Below are the shear modulus, longitudinal speed of sound, effective electron mass and Poisson's ratio of 12 crystals of three elements. Each value was computed with r2SCAN in the unnamed code.

```
crystal   structure  shear modulus (GPa)  longitudinal speed of sound (km/s)  electron mass (mₑ)  Poisson's ratio
Zn3Te2Se       P3m1                   26                                4.01                0.13           0.2893
Sn4Se3S5        R3m                   27                                4.03                0.37           0.2342
InCu7O4        C2/m                    8                                4.07                0.20           0.4587
Mg3Te2Se       P3m1                   15                                4.07                0.23           0.3377
MnCoF6          R-3                   35                                4.49                3.51           0.1130
Ca2In2O5       C2/c                   51                                5.94                0.26           0.3090
ZrCdO3          R3c                   72                                6.51                0.42           0.3222
YNbO4          P2_1                   78                                6.59                1.77           0.2683
HfGeO4       P2_1/c                  120                                6.99                0.45           0.2806
AlInO3          R3c                  108                                7.35                0.31           0.2612
Sc2InN3        Immm                  133                                8.10                0.45           0.2309
Ti3GeO8        C2/m                  125                                9.30                0.84           0.2768
```

Crystals with a larger effective electron mass tend to have a lower Poisson's ratio. The tendency does not hold for HfGeO4 and AlInO3. The effective electron mass of HfGeO4, 0.45 mₑ, is larger than that of AlInO3, 0.31 mₑ, but its Poisson's ratio, 0.2806, is higher than the 0.2612 of AlInO3. Another exception is Ti3GeO8. Its effective electron mass of 0.84 mₑ is larger than the 0.37 mₑ of Sn4Se3S5, yet its Poisson's ratio, 0.2768, is higher than that of Sn4Se3S5 (0.2342). MnCoF6 has the largest effective electron mass in the table (3.51 mₑ). The smallest effective electron mass is found for Zn3Te2Se (0.13 mₑ).